The table below gives the minimum optical phonon frequency and volume per atom of 11 crystals that contain antimony, calculated with PET-MAD-S 1.6 in UPET.

```
crystal     structure  min. optical phonon at Γ (cm⁻¹)  volume per atom (Å³)
LiAg2Sb       Heusler                            74.23                18.881
AlIn3SbAs3       P3m1                            33.83                28.503
KCdSb          P4/nmm                            49.60                31.985
SbF3        ReO3 type                          −277.48                21.327
Na4VSbAs4        I222                           −38.45                26.803
Li2PdSb         F-43m                           130.65                15.924
Ta3SbO10         Pmm2                           −43.54                13.757
GaSb11             Cm                            32.04                30.154
NaSb           P4/mmm                           119.51                25.724
GaIn3Sb3N        Amm2                            37.32                27.767
Ga5SbAs2N4       P3m1                            23.82                15.420
```

Of the crystals listed, Li2PdSb has the highest minimum optical phonon frequency, at 130.65 cm⁻¹, and SbF3 the lowest minimum optical phonon frequency, at −277.48 cm⁻¹. In this table the minimum optical phonon frequency and the volume per atom vary without any obvious connection to one another. Where the table shows a negative frequency, the mode is in fact imaginary. This means the structure in question is not stable in its present form.